**Crystals of three elements, calculated formation energies**

The following formation energies of 12 crystals of three elements come from calculations I ran in SIESTA 5.4.2 with PBEsol. I did not calculate the mean atomic mass. It follows from the chemical formula.

| crystal | structure | formation energy (eV/atom) | mean atomic mass (u) |
|---|---|---|---|
| Ba2Cl3F | Pn-3m | -3.015 | 66.7 |
| Y3Sc4N7 | Cm | -2.210 | 38.9 |
| WSnO5 | I4mm | -1.672 | 54.6 |
| AuAsF4 | Pmn2_1 | -1.320 | 58.0 |
| TiTa2C3 | Immm | -0.869 | 74.3 |
| MgRh6P4 | P-6m2 | -0.797 | 69.6 |
| LiAl4Au | Cccm | -0.166 | 52.0 |
| In3Sb2As | P3m1 | -0.111 | 110.5 |
| NbV4Mo | F-43m | -0.039 | 65.4 |
| AgAu2Pd3 | Amm2 | -0.035 | 136.8 |
| GaIn2Sb3 | P-3m1 | 0.012 | 110.8 |
| Pt5Rh2Ru7 | P3m1 | 0.017 | 134.9 |

As a rule, a higher formation energy goes with a higher mean atomic mass in this table, with some exceptions. The tendency does not hold for LiAl4Au and Ba2Cl3F. Although LiAl4Au has the higher formation energy, -0.166 eV/atom compared with -3.015 eV/atom, its mean atomic mass of 52.0 u is lower than the 66.7 u of Ba2Cl3F. Of all entries, Pt5Rh2Ru7 shows the highest formation energy (0.017 eV/atom) and Ba2Cl3F the lowest (-3.015 eV/atom).